Results for crystals of two elements, volume per atom and density

For 12 crystals of two elements, I calculated volume per atom and density with PBE+D4 in VASP, and the table collects them. Mean atomic masses are taken from the formulas rather than calculated.

| crystal | structure | volume per atom (Å³) | density (g/cm³) | mean atomic mass (u) |
|---|---|---|---|---|
| TaN | rock salt | 10.63 | 15.2 | 97.48 |
| WC | Cmmm | 11.42 | 14.2 | 97.93 |
| Ta2N | CdI2 type | 13.40 | 15.5 | 125.30 |
| Li2S | antifluorite | 14.97 | 1.7 | 15.31 |
| Ta4O | P4/mmm | 15.47 | 15.9 | 147.96 |
| InPd | CsCl type | 17.45 | 10.5 | 110.62 |
| TiTe2 | CdI2 type | 25.71 | 6.5 | 101.02 |
| WCl6 | R-3 | 25.97 | 3.6 | 56.65 |
| AlCl | rock salt | 27.81 | 1.9 | 31.22 |
| LiY3 | Fm-3m | 28.72 | 4.0 | 68.41 |
| GaAs | Amm2 | 30.18 | 4.0 | 72.32 |
| SrCl2 | R3m | 31.41 | 2.8 | 52.84 |

The highest density in the table belongs to Ta4O at 15.9 g/cm³, and the lowest to Li2S at 1.7 g/cm³. In general, a higher density comes with a higher mean atomic mass in this table. Compare TaN with InPd: TaN has the higher density, 15.2 g/cm³ against 10.5 g/cm³, while its mean atomic mass of 97.48 u is lower than the 110.62 u of InPd. It may look odd that InPd is less dense than TaN when its atoms are heavier. The explanation is the room they take up, 17.45 Å³ per atom against 10.63 Å³, and density is the mass divided by exactly that volume. The 3 crystals that contain tantalum have a mean density of 15.5 g/cm³, the others one of 5.5 g/cm³.